## A table of crystals that contain fluorine with their band gap on the k-point mesh and maximum atomic spin moment

This table holds calculated band gap on the k-point mesh and maximum atomic spin moment for 8 crystals that contain fluorine. The method was PBE+U, run in VASP. Gaps under 0.1 eV are given as zero.

\begin{tabular}{lrr}
\hline
crystal & gap on the k-point mesh (eV) & max. spin moment of an atom (μB) \\
\hline
InFeF6 (P4\_2nm) & 4.0 & 4.44 \\
RbMgFeF6 (Imma) & 3.8 & 4.43 \\
Cs3RbV2F12 (P-4m2) & 2.1 & 0.98 \\
Sr3CoO4F (I4/mcm) & 1.8 & 2.95 \\
Fe6OF11 (Amm2) & 1.7 & 4.34 \\
Ca2V2O6F (P1) & 1.4 & 0.99 \\
CrTl5F9 (Pmc2\_1) & 0.7 & 2.06 \\
Mn2Cu2OF6 (Fd-3m) & 0.0 & 4.52 \\
\hline
\end{tabular}

There is no clear link between band gap on the k-point mesh and maximum atomic spin moment in this table. The largest maximum atomic spin moment belongs to Mn2Cu2OF6, with 4.52 μB. The smallest maximum atomic spin moment belongs to Cs3RbV2F12, with 0.98 μB. The mean maximum atomic spin moment is 4.40 μB for the 3 crystals that contain iron, and 2.30 μB for the rest.